**Computed density of states near the Fermi level, work function and mean nearest-neighbour distance of selected films that contain molybdenum**

The table lists the density of states near the Fermi level, work function and mean nearest-neighbour distance of 12 films that contain molybdenum, calculated with PBE in Quantum ESPRESSO.

| crystal | crystal structure | film | DOS within 0.2 eV of the Fermi level (states/eV per atom) | work function (eV) | mean nearest-neighbour distance (Å) |
|---|---|---|---|---|---|
| PtMo(100) | Pmma | 11.2 Å | 0.969 | 5.1 | 2.70 |
| W4Mo(010) | Fmmm | 6.8 Å | 0.942 | 4.8 | 2.69 |
| MoGe2(101) | I4/mmm | 9.3 Å | 0.571 | 4.8 | 2.65 |
| Mo5Si2C3(11-20) | – | 7 Å, Si at the surface | 0.608 | 4.7 | 2.25 |
| Ta2W2Mo(110) | I4mm | 6.8 Å | 1.052 | 4.7 | 2.71 |
| MoP2(100) | C2/m | 14.9 Å | 0.354 | 4.6 | 2.41 |
| Nb2WMo(010) | Cmm2 | 4.6 Å | 1.253 | 4.4 | 2.65 |
| W3Mo2(100) | C2/m | 13.0 Å | 0.764 | 4.3 | 2.65 |
| HfMoSi(001) | Pnma | 4.1 Å | 0.932 | 4.3 | 2.59 |
| VMo2N3(101) | – | 8 Å, V at the surface | 0.438 | 4.2 | 1.92 |
| TiNb2MoN4(11-20) | P-6m2 | 7.3 Å | 0.697 | 3.7 | 2.09 |
| Ti3MoN2(100) | Imm2 | 8.3 Å | 0.766 | 3.6 | 2.02 |

Crystals with a larger work function mostly also have a larger mean nearest-neighbour distance. One exception is Mo5Si2C3(11-20). Its work function is larger than that of W3Mo2(100) (4.7 eV against 4.3 eV), but its mean nearest-neighbour distance, 2.25 Å, is smaller than that of W3Mo2(100), 2.65 Å. PtMo(100) has the largest work function (5.1 eV) and Ti3MoN2(100) the smallest (3.6 eV).